# Point defects in crystals that contain nickel: change in volume per atom and distance to the site's neighbours

Below are the change in volume per atom and distance to the site's neighbours of 15 point defects in crystals that contain nickel. All values come from calculations with r2SCAN in VASP.

| crystal | crystal structure | defect | change in volume (%) | mean distance to neighbours (Å) |
|---|---|---|---|---|
| Al3Ni2 | R-3m | 7.14% Pd | 1.136 | 2.679 |
| Co3NiSi8 | Pm-3m | Cu-doped, cell of 48 atoms | 0.426 | 2.373 |
| Al4Ni3 | R-3m | 8.33% Au | 2.257 | 2.667 |
| CoNi3Si8 | I4/mmm | Sn-doped, cell of 24 atoms | 3.566 | 2.446 |
| Zn2Ni3O8 | P6_3mc | N-doped, cell of 26 atoms | 0.221 | 1.834 |
| Ni3TeO6 | R3 | Nb-doped, cell of 40 atoms | -0.593 | 2.004 |
| NiMoO4 | P2/c | F-doped, cell of 24 atoms | 1.000 | 2.078 |
| NiAsSe | P2_13 | P-doped, cell of 24 atoms | -0.903 | 2.329 |
| Co2Ni2WSi7 | R3m | 14.3% Ga | 1.030 | 2.610 |
| RbNiCl3 | P6_3/mmc | Co-doped, cell of 30 atoms | 0.206 | 2.431 |
| CoNi2PtSi4 | Pm | 25% Ga | 2.772 | 2.504 |
| Al3Ni | R-3m | 16.7% Cd | 5.394 | 2.729 |
| Al5Ni2 | P6_3/mmc | Ag-doped, cell of 28 atoms | 3.329 | 2.581 |
| Ta2Ni | I4/mcm | Pt-doped, cell of 24 atoms | 1.755 | 2.657 |
| Ni2Pd | Immm | 25% Pt | 7.803 | 2.651 |

Where the change in volume per atom is larger, the distance to the site's neighbours is usually larger too. With a change in volume per atom of 3.566 %, Sn-doped CoNi3Si8 exceeds Al3Ni2 with 7.14% Pd (1.136 %) in this respect, yet the distance to the site's neighbours of Sn-doped CoNi3Si8, 2.446 Å, is smaller than that of Al3Ni2 with 7.14% Pd, 2.679 Å. Averaged over the 3 crystals that contain oxygen, the distance to the site's neighbours comes to 1.972 Å. For the others the mean is 2.555 Å.